## On the density and mean nearest-neighbour distance of crystals of three elements

Using VASP with PBE+D3(BJ), we computed density and mean nearest-neighbour distance for 7 crystals of three elements. The values follow.

| crystal | density (g/cm³) | mean nearest-neighbour distance (Å) |
|---|---|---|
| Au2BrCl (I-4m2) | 8.049 | 2.35 |
| SiPbP2 (P3m1) | 4.869 | 2.35 |
| W3SnS8 (P-6m2) | 6.957 | 2.45 |
| GaInAs2 (P3m1) | 5.399 | 2.51 |
| Zr5Se8S2 (P-3m1) | 5.351 | 2.65 |
| TiSn2Se6 (P-3m1) | 5.835 | 2.67 |
| VSbTe4 (P6_3/mmc) | 7.001 | 2.87 |

Across these crystals, the density says little about the mean nearest-neighbour distance.